Zirconium-doped crystals: density of states near the Fermi level and change in volume per atom

The table below lists density of states near the Fermi level and change in volume per atom for 7 zirconium-doped crystals. All values are calculated, using r2SCAN in the unnamed plane-wave code.

| crystal | crystal structure | defect | DOS within 0.4 eV of the Fermi level (states/eV per atom) | change in volume (%) |
|---|---|---|---|---|
| ThOs2B2 | Fddd | Zr-doped, cell of 30 atoms | 0.33 | -1.336 |
| HfTa2C3 | Immm | Zr-doped, cell of 30 atoms | 0.26 | 1.053 |
| HfTi3Si3Ge | Pm | Zr-doped, cell of 32 atoms | 0.35 | 1.165 |
| RuO2 | P4_2/mnm | Zr-doped, cell of 24 atoms | 0.59 | 3.082 |
| Ti | hcp | Zr-doped, cell of 36 atoms | 1.08 | 0.998 |
| TiAl3 | Cu3Au type | Zr-doped, cell of 32 atoms | 0.50 | 1.314 |
| Ti5Sn3 | P6_3/mcm | Zr-doped, cell of 32 atoms | 0.82 | 0.843 |

The change in volume per atom ranges from -1.336 % for Zr-doped ThOs2B2 to 3.082 % for Zr-doped RuO2. I looked for a relation between density of states near the Fermi level and change in volume per atom. In this table there isn't a clear one.